### Computed electron affinity, ionisation energy and band gap for a set of films that contain oxygen

Listed here are 21 films that contain oxygen together with their electron affinity, ionisation energy and band gap, as calculated in VASP 6.6.1 at the PBEsol level.

| crystal | crystal structure | film | electron affinity (eV) | ionisation energy (eV) | band gap (eV) |
|---|---|---|---|---|---|
| MgBeO2(11-20) | P3m1 | 4.5 Å | 2.15 | 5.5 | 3.32 |
| LaGaO3(11-20) | R-3c | 5.5 Å | 3.01 | 6.0 | 2.96 |
| Ta2ZnO6(001) | P4_2/mnm | 4.6 Å | 7.55 | 8.1 | 0.59 |
| SrCaTi2O6(100) | I-42m | 8.1 Å | 3.75 | 6.2 | 2.45 |
| LaYO3(010) | P2_1/m | 7.5 Å | 1.33 | 4.3 | 2.96 |
| KLaTiO4(100) | P4/nmm | 5.7 Å | 1.94 | 4.3 | 2.35 |
| PbGeO3(001) | C2/m | 20.1 Å | 4.12 | 5.3 | 1.21 |
| Y2O3(0001) | – | 10 Å, Y at the surface | 1.14 | 3.6 | 2.46 |
| AlPO4(100) | I-4 | 7.6 Å | 4.71 | 8.4 | 3.72 |
| CaSO4(110) | F-43m | 12.0 Å | 2.43 | 7.3 | 4.90 |
| LaLuY2O6(010) | Cm | 3.6 Å | 1.88 | 4.6 | 2.73 |
| ScAl2InO6(10-10) | P-3m1 | 5.6 Å | 4.04 | 6.4 | 2.38 |
| SnO2(001) | – | 8 Å, O at the surface | 6.58 | 7.3 | 0.71 |
| Al3GaO6(11-20) | R-3 | 7.3 Å | 4.30 | 7.3 | 3.03 |
| SrSb2O6(10-11) | P-31m | 3.5 Å | 4.59 | 6.5 | 1.91 |
| Cd2As2SO6(110) | – | 11 Å, S at the surface | 4.96 | 6.8 | 1.87 |
| KClO3(010) | – | 11 Å, O at the surface | 1.64 | 6.8 | 5.15 |
| AlGaO3(11-20) | R-3 | 7.3 Å | 4.72 | 7.1 | 2.34 |
| MgPbO3(11-20) | R3c | 8.1 Å | 6.03 | 6.9 | 0.86 |
| ScGaO3(100) | C2/m | 18.8 Å | 3.00 | 6.5 | 3.49 |
| CsInO2(11-20) | P6_3/mmc | 8.5 Å | 1.84 | 3.5 | 1.61 |

Crystals with a higher ionisation energy generally have a larger electron affinity as well, though not without exception. KClO3(010) does not follow this pattern: its ionisation energy is higher than that of PbGeO3(001) (6.8 eV against 5.3 eV), yet its electron affinity is smaller (1.64 eV against 4.12 eV). KClO3(010) and MgPbO3(11-20) are well matched in ionisation energy (6.8 eV, 6.9 eV) yet far apart in electron affinity (1.64 eV, 6.03 eV).